None of the values below were measured. The maximum zone-centre phonon frequency without LO shift, minimum optical phonon frequency and lattice parameter a of these 8 crystals of space group P4mm that contain germanium were calculated with MACE-MPA-0 in MACE 0.3.16. No calculation was needed for the mean atomic mass, which the formula determines.

```
crystal	mean atomic mass (u)	max. phonon at Γ, no LO shift (cm⁻¹)	min. optical phonon at Γ (cm⁻¹)	a (Å)
AlCoRuGe	64.9	331	139.25	2.9750
Ti2V2SiGe	49.7	363	133.68	3.5611
Mn2Al2GaGe	51.0	302	117.04	3.8896
Mn2AlGaGe2	58.6	286	106.70	3.9479
VWSi2Ge2	72.7	310	102.40	3.2370
Pt2SiGe	122.7	305	75.04	3.4808
LiLaAg4Ge4	86.8	201	-35.26	4.2966
Zr2Ge2SeO	70.4	304	-218.08	3.5156
```

Where the lattice parameter a is larger, the maximum zone-centre phonon frequency without LO shift is mostly lower. The tendency has exceptions, among them Ti2V2SiGe and VWSi2Ge2. Although the lattice parameter a of Ti2V2SiGe is larger, at 3.5611 Å against 3.2370 Å, its maximum zone-centre phonon frequency without LO shift is higher: 363 cm⁻¹ against 310 cm⁻¹. LiLaAg4Ge4 tops the list for lattice parameter a with 4.2966 Å, while AlCoRuGe comes last with 2.9750 Å. Where a frequency in this table carries a minus sign, it stands for an imaginary frequency. That is the signal that this arrangement of atoms is not a stable one.